### Computed density and volume per atom for crystals of the Cu3Au type

Using PBEsol as implemented in VASP, we computed the density and volume per atom of 8 crystals of the Cu3Au type. The table below summarizes these values. No calculation is needed for the mean atomic mass, which follows from the formula of each crystal.

```
crystal  density (g/cm³)  volume per atom (Å³)  mean atomic mass (u)
Ca3Hg                4.3                 31.26                    80
ZnBi3               10.5                 27.44                   173
Ti3Cd                6.2                 17.11                    64
GaAg3                9.9                 16.45                    98
TiOs3               18.1                 14.21                   155
AlNi3                7.7                 10.90                    51
Ni3Si                8.2                 10.37                    51
MnBe3                4.1                  8.39                    20
```

Of all the entries, Ca3Hg reaches the largest volume per atom, 31.26 Å³, whereas MnBe3 shows the smallest, 8.39 Å³. Crystals with a larger volume per atom tend to have a higher mean atomic mass as well. Compare Ca3Hg with TiOs3. The volume per atom is larger for Ca3Hg (31.26 Å³ against 14.21 Å³), but the mean atomic mass of Ca3Hg is lower (80 u against 155 u).